## Results for films that contain carbon: band gap, ionisation energy and electron affinity

This table covers 11 films that contain carbon. For each of them it gives the band gap, ionisation energy and electron affinity. The values come from PBEsol calculations run in GPAW 26.7.0.

| crystal | crystal structure | film | band gap (eV) | ionisation energy (eV) | electron affinity (eV) |
|---|---|---|---|---|---|
| LiC(010) | Immm | 4.8 Å | 3.393 | 5.97 | 2.576 |
| K4SeC4S3N4(010) | – | 13 Å, Se at the surface | 3.949 | 5.90 | 1.951 |
| SiC(11-20) | wurtzite | 7.7 Å, H-capped | 2.893 | 5.15 | 2.257 |
| In2TeC(11-20) | R3m | 3.9 Å | 1.122 | 5.05 | 3.924 |
| GeSn3C2(11-20) | P3m1 | 3.7 Å | 0.599 | 4.82 | 4.221 |
| Si3C(11-20) | P3m1 | 6.7 Å | 0.149 | 4.74 | 4.598 |
| Sr2CN2Cl2(010) | C2/m | 10.6 Å | 3.243 | 4.73 | 1.483 |
| GeSnPbC(11-20) | R3m | 4.1 Å | 0.542 | 4.57 | 4.027 |
| GeSn2C(11-20) | R3m | 5.8 Å | 0.173 | 4.39 | 4.216 |
| HfC(110) | zinc blende | 7.1 Å | 0.338 | 3.41 | 3.075 |
| Y2SeC(11-20) | – | 7 Å, Se at the surface | 0.732 | 3.36 | 2.629 |

The largest band gap in the table belongs to K4SeC4S3N4(010), with 3.949 eV. The smallest belongs to Si3C(11-20), with 0.149 eV. In most pairs of crystals, the one with the larger electron affinity has the smaller band gap. Compare GeSn3C2(11-20) with HfC(110). GeSn3C2(11-20) has the larger electron affinity of the two, 4.221 eV against 3.075 eV. Its band gap is still larger, 0.599 eV against 0.338 eV. This pair is an exception. Split the table into the 3 crystals that contain germanium and the others. The mean band gap is 0.438 eV in the first group. It is 1.977 eV in the second.